Density of states near the Fermi level, change in volume per atom and substitution energy for a set of hafnium-doped crystals

The table below lists the density of states near the Fermi level, change in volume per atom and substitution energy of 7 hafnium-doped crystals, all calculated with PBEsol in GPAW 26.7.0.

```
crystal  crystal structure                      defect  DOS within 0.4 eV of the Fermi level (states/eV per atom)  change in volume (%)  substitution energy (eV)
LaB6                 Pm-3m  Hf-doped, cell of 28 atoms                                                        0.1                −1.110                      4.10
ZrTaC2                R-3m  Hf-doped, cell of 28 atoms                                                        0.3                 0.845                     −0.54
TaAl3               I4/mmm  Hf-doped, cell of 36 atoms                                                        0.2                 0.897                     −0.27
TiAlCu2            Heusler  Hf-doped, cell of 32 atoms                                                        0.4                 1.233                     −0.02
TiSi2                 Fddd  Hf-doped, cell of 36 atoms                                                        0.4                 1.297                      0.37
TiSi                  Cmmm  Hf-doped, cell of 32 atoms                                                        0.6                 1.383                      0.32
TiAl3                 C2/m  Hf-doped, cell of 24 atoms                                                        0.6                 1.573                      0.20
```

The change in volume per atom ranges from −1.110 % for Hf-doped LaB6 up to 1.573 % for Hf-doped TiAl3. The change in volume per atom and the density of states near the Fermi level tend to rise together in this table, although not without exception. Compare Hf-doped TaAl3 with Hf-doped ZrTaC2. Although Hf-doped TaAl3 has the larger change in volume per atom of the two (0.897 % and 0.845 %), its density of states near the Fermi level of 0.2 states/eV per atom is lower than the 0.3 states/eV per atom of Hf-doped ZrTaC2. The mean change in volume per atom is 1.371 % for the 4 crystals that contain titanium, and 0.211 % for those that do not. The defects are neutral, and their energies are for atoms exchanged with the pure elements.